## Table of distance to the site's neighbours and substitution energy for point defects in crystals that contain zinc

Using UPET, I obtained the distance to the site's neighbours and substitution energy of 10 point defects in crystals that contain zinc at the PET-MAD-S 1.6 level. These calculated values are listed in the table.

\begin{tabular}{lrrrr}
\hline
crystal & crystal structure & defect & mean distance to neighbours (Å) & substitution energy (eV) \\
\hline
Zn2CdSb2P4 & P-42m & Ga-doped, cell of 36 atoms & 2.5086 & -0.04 \\
Zn6SeS5 & P3m1 & Br-doped, cell of 36 atoms & 2.6577 & 1.01 \\
ZnAg2SnS4 & I-4 & Ge-doped, cell of 32 atoms & 2.2462 & 0.13 \\
ZnSiP2 & I-42d & Sb-doped, cell of 32 atoms & 2.4843 & 1.78 \\
ZnCdTeSe & Cm & Cu-doped, cell of 24 atoms & 2.5303 & 1.20 \\
BaZn2P2 & I4/mmm & Se-doped, cell of 25 atoms & 2.6526 & -0.63 \\
ZnSiN2 & R3m & Ga-doped, −1.6\% biaxial strain in the (0001) plane, cell of 28 atoms & 1.8405 & 1.30 \\
ZnBeSi2As4 & I-4 & Hg-doped, cell of 32 atoms & 2.5676 & 1.18 \\
MgZn2 & cubic Laves & Sc-doped, cell of 24 atoms & 3.0318 & -0.84 \\
ZnAgPt2 & P4/mmm & Mg-doped, cell of 32 atoms & 2.8512 & -1.91 \\
\hline
\end{tabular}

I observe a general tendency for the substitution energy to be lower in crystals whose distance to the site's neighbours is larger, with some exceptions. I find a departure from this tendency in Cu-doped ZnCdTeSe and Ge-doped ZnAg2SnS4. The distance to the site's neighbours is 2.5303 Å for Cu-doped ZnCdTeSe and 2.2462 Å for Ge-doped ZnAg2SnS4, so it is larger for Cu-doped ZnCdTeSe, yet the substitution energy of Cu-doped ZnCdTeSe, 1.20 eV, is higher than the 0.13 eV of Ge-doped ZnAg2SnS4. The reported defect energies apply to neutral defects and use the pure elements as the source and sink of atoms.